Maximum zone-centre phonon frequency without LO shift, minimum optical phonon frequency and formation energy calculated for crystals that contain titanium

The table below lists the maximum zone-centre phonon frequency without LO shift, minimum optical phonon frequency and formation energy of 11 crystals that contain titanium. All values were calculated with MACE-MPA-0 in MACE.

```
crystal     structure  max. phonon at Γ, no LO shift (cm⁻¹)  min. optical phonon at Γ (cm⁻¹)  formation energy (eV/atom)
HfTiFe2H2        Amm2                                  1098                               98                       −0.28
RbYTiO4          I4mm                                   860                             −126                       −2.95
SrHfTi2O6      P4/mmm                                   775                             −179                       −2.88
HfTiPb2O6         R3m                                   766                              −31                       −2.59
CaTiRu2O6         R32                                   596                             −300                       −1.83
Ti6NO2          P-31m                                   486                              142                       −1.71
TiAl8Ir3         Cmmm                                   399                               47                       −0.49
ZrTiSi2        P2_1/m                                   376                              133                       −0.82
TiAl2Ni        I4/mmm                                   333                              151                       −0.34
Ti5Cu3         P4/mmm                                   278                               78                       −0.10
TiZn3      Cu3Au type                                   222                              134                       −0.20
```

For Ti5Cu3, the formation energy is highest in the table, at −0.10 eV/atom. For RbYTiO4, it is lowest, at −2.95 eV/atom. As a rule, crystals with a higher maximum zone-centre phonon frequency without LO shift are seen to have a lower formation energy, although there are exceptions. Not all crystals follow the trend, as HfTiFe2H2 and CaTiRu2O6 show. The maximum zone-centre phonon frequency without LO shift is higher for HfTiFe2H2 (1098 cm⁻¹ versus 596 cm⁻¹), but the formation energy of HfTiFe2H2, −0.28 eV/atom, is higher than that of CaTiRu2O6, −1.83 eV/atom. The table can be split into the 5 crystals that contain oxygen and the rest. The mean formation energy is −2.39 eV/atom for the first group and −0.37 eV/atom for the second. A negative entry in this phonon table should be read as an imaginary frequency. When an imaginary frequency is found, the structure is taken to be unstable in this form.